## Table: Debye temperature, volume per atom and longitudinal speed of sound of crystals of space group P31m

Listed below are the Debye temperature, volume per atom and longitudinal speed of sound of 6 crystals of space group P31m, as calculated with PET-MAD-S 1.6 in UPET.

| crystal | elastic Debye temperature (K) | volume per atom (Å³) | longitudinal speed of sound (km/s) |
|---|---|---|---|
| Al3GaB2N6 | 982 | 8.9 | 10.643 |
| Al5GaN6 | 860 | 10.6 | 9.731 |
| Al3Ga2BN6 | 859 | 9.8 | 9.391 |
| Al5GaP6 | 518 | 20.5 | 7.448 |
| Al5GaAs6 | 369 | 22.9 | 5.541 |
| Al5GaSb6 | 270 | 29.4 | 4.483 |

The highest longitudinal speed of sound in the table belongs to Al3GaB2N6, with 10.643 km/s, and the lowest to Al5GaSb6, with 4.483 km/s. Sorted by Debye temperature, the crystals stand in exactly the same order as when sorted by longitudinal speed of sound. Averaged over the 3 crystals that contain nitrogen, the longitudinal speed of sound is 9.922 km/s. For the remaining crystals the mean is 5.824 km/s.